## Densities of states near the Fermi level of crystals that contain ruthenium

Listed here are 18 crystals that contain ruthenium together with their densities of states near the Fermi level. The values come from TPSS calculations run in VASP. The crystal structures had been relaxed with PBEsol before these calculations. The mean atomic mass comes from the formula of each crystal rather than from the calculations.

| crystal | DOS within 0.2 eV of the Fermi level (states/eV per atom) | mean atomic mass (u) |
|---|---|---|
| NbRuO4 (Cmmm) | 0.65 | 43 |
| SrCaRu2O6 (Amm2) | 0.60 | 43 |
| Co2RuSi6 (P-3m1) | 0.34 | 43 |
| RuO2 (rutile) | 0.52 | 44 |
| HfRuSn2O6 (C2/m) | 0.34 | 61 |
| AlRu3 (Immm) | 0.90 | 83 |
| LaRu3Si2 (P6/mmm) | 0.88 | 83 |
| Ti2RuMo (P4/mmm) | 0.74 | 73 |
| Al2Ni2CuRu (P-4m2) | 0.82 | 56 |
| SrRu2SnO6 (Fm-3m) | 0.36 | 50 |
| RuBiO3 (R3m) | 0.60 | 72 |
| Co2Pd2RuSi5 (P4mm) | 0.51 | 57 |
| Lu2FeRuSi2 (P-4m2) | 0.70 | 94 |
| Co6NiRu (Pm) | 1.19 | 64 |
| Y2FeRuSi2 (P-4m2) | 0.80 | 65 |
| Ti2CuRu (P4/mmm) | 0.95 | 65 |
| PtRu3 (P-6m2) | 1.05 | 125 |
| PtRu3 (Immm) | 1.41 | 125 |

As a rule, the mean atomic mass is higher where the density of states near the Fermi level is higher, though the trend is not strict. The trend does not hold for Co6NiRu and Lu2FeRuSi2. Although Co6NiRu has a higher density of states near the Fermi level (1.19 states/eV per atom versus 0.70 states/eV per atom), its mean atomic mass is lower, at 64 u compared with 94 u.